Calculated values of band gaps across crystals of three elements

What follows is a table of band gaps for 19 crystals of three elements, computed with ABINIT at the G0W0@PBE level. The calculations start from crystal structures that had previously been relaxed with PBEsol. No calculation is needed for the mean atomic mass, which is obtained from the composition given by the formula.

```json
[
  {"crystal": "PbBrF (P4/nmm)", "mean atomic mass (u)": 102, "band gap (eV)": 4.009},
  {"crystal": "LiNbO3 (cubic perovskite)", "mean atomic mass (u)": 30, "band gap (eV)": 2.648},
  {"crystal": "CsNa2P (Heusler)", "mean atomic mass (u)": 52, "band gap (eV)": 1.743},
  {"crystal": "LiBeP (P4/nmm)", "mean atomic mass (u)": 16, "band gap (eV)": 1.999},
  {"crystal": "YAlN2 (P-4m2)", "mean atomic mass (u)": 36, "band gap (eV)": 1.612},
  {"crystal": "K4PCl (P-6m2)", "mean atomic mass (u)": 37, "band gap (eV)": 1.028},
  {"crystal": "BaZrO3 (cubic perovskite)", "mean atomic mass (u)": 55, "band gap (eV)": 4.614},
  {"crystal": "LiBeAs (P4/nmm)", "mean atomic mass (u)": 30, "band gap (eV)": 1.808},
  {"crystal": "CsPbI3 (cubic perovskite)", "mean atomic mass (u)": 144, "band gap (eV)": 1.901},
  {"crystal": "KSnAs (P6_3mc)", "mean atomic mass (u)": 78, "band gap (eV)": 0.744},
  {"crystal": "Ca3Te2Se (P-6m2)", "mean atomic mass (u)": 76, "band gap (eV)": 2.797},
  {"crystal": "Cs2RbCl3 (P-3m1)", "mean atomic mass (u)": 76, "band gap (eV)": 7.655},
  {"crystal": "CaZrO3 (P4mm)", "mean atomic mass (u)": 36, "band gap (eV)": 5.012},
  {"crystal": "NaClF2 (R-3m)", "mean atomic mass (u)": 24, "band gap (eV)": 6.692},
  {"crystal": "KBaF3 (cubic perovskite)", "mean atomic mass (u)": 47, "band gap (eV)": 7.557},
  {"crystal": "Li3BrO (Pm-3m)", "mean atomic mass (u)": 23, "band gap (eV)": 6.380},
  {"crystal": "CsKSe (half-Heusler)", "mean atomic mass (u)": 84, "band gap (eV)": 3.318},
  {"crystal": "GaBAs2 (P-4m2)", "mean atomic mass (u)": 58, "band gap (eV)": 0.891},
  {"crystal": "MgSiN2 (P3m1)", "mean atomic mass (u)": 20, "band gap (eV)": 2.942}
]
```

In this table, the mean atomic mass and the band gap show no clear relation to each other. Of all entries, Cs2RbCl3 has the largest band gap, at 7.655 eV, while KSnAs has the smallest band gap, at 0.744 eV.